**Calculated distance to the site's neighbours and substitution energy of molybdenum-doped crystals**

For 14 molybdenum-doped crystals, the distance to the site's neighbours and substitution energy were calculated with MACE-MPA-0, using MACE, and are listed below.

| crystal | crystal structure | defect | mean distance to neighbours (Å) | substitution energy (eV) |
|---|---|---|---|---|
| SiC | P3m1 | Mo-doped, cell of 40 atoms | 2.007 | 3.301 |
| Ti5CN4 | I4/m | Mo-doped, cell of 30 atoms | 2.160 | 2.211 |
| TiTaNbC3 | P3m1 | Mo-doped, cell of 24 atoms | 2.225 | 1.306 |
| HfTi3CN3 | R3m | Mo-doped, +4.5% biaxial strain in the (0001) plane, cell of 32 atoms | 2.238 | 2.808 |
| Ta3NbN4 | Pmm2 | Mo-doped, cell of 32 atoms | 2.245 | 1.626 |
| HfN | rock salt | Mo-doped, cell of 32 atoms | 2.292 | 2.757 |
| LiFeP | P4/nmm | Mo-doped, cell of 24 atoms | 2.347 | 0.902 |
| CrAlCo2 | Heusler | Mo-doped, cell of 32 atoms | 2.482 | 0.272 |
| TaW3Si8 | P4/mmm | Mo-doped, cell of 24 atoms | 2.644 | -0.294 |
| InSb | zinc blende | Mo-doped, cell of 32 atoms | 2.657 | 2.581 |
| TaAlRu2 | P4/mmm | Mo-doped, cell of 32 atoms | 2.693 | 1.240 |
| VIr | P4/mmm | Mo-doped, cell of 32 atoms | 2.714 | 0.527 |
| IrRu | Cm | Mo-doped, cell of 30 atoms | 2.727 | -0.720 |
| Al4W | I4/m | Mo-doped, cell of 25 atoms | 2.744 | -0.428 |

The substitution energy and the distance to the site's neighbours tend to move in opposite directions: where the substitution energy is higher, the distance to the site's neighbours is mostly smaller. The tendency does not hold for Mo-doped HfN compared with Mo-doped TiTaNbC3. Although the substitution energy of Mo-doped HfN is higher, at 2.757 eV against 1.306 eV, its distance to the site's neighbours of 2.292 Å is larger than the 2.225 Å of Mo-doped TiTaNbC3. Each defect is neutral, and its energy assumes that atoms are exchanged with the pure elements.